### Crystals of three elements: net spin moment per atom, Fermi velocity and density of states near the Fermi level

For 7 crystals of three elements, the table gives the net spin moment per atom, Fermi velocity and density of states near the Fermi level as calculated with revPBE using VASP 6.6.1.

```
crystal     structure  net moment per atom (μB)  mean Fermi velocity (×10⁵ m/s)  DOS within 0.2 eV of the Fermi level (states/eV per atom)
Hf2TiMo       Heusler                     0.000                             3.1                                                      2.039
CoMoSi   half-Heusler                     0.263                             1.8                                                      1.250
VFeC             P3m1                     0.450                             2.2                                                      0.917
NiMoSi   half-Heusler                     0.542                             1.9                                                      0.856
GaFe2Au        P4/mmm                     1.279                             2.8                                                      0.764
TiCo2Mo       Heusler                     0.909                             3.2                                                      0.727
PdMoSi   half-Heusler                     0.643                             1.9                                                      0.696
```

As a rule, the net spin moment per atom is smaller where the density of states near the Fermi level is higher, with some exceptions. One exception is GaFe2Au. It has a higher density of states near the Fermi level than PdMoSi, 0.764 states/eV per atom against 0.696 states/eV per atom, but a larger net spin moment per atom, 1.279 μB against 0.643 μB.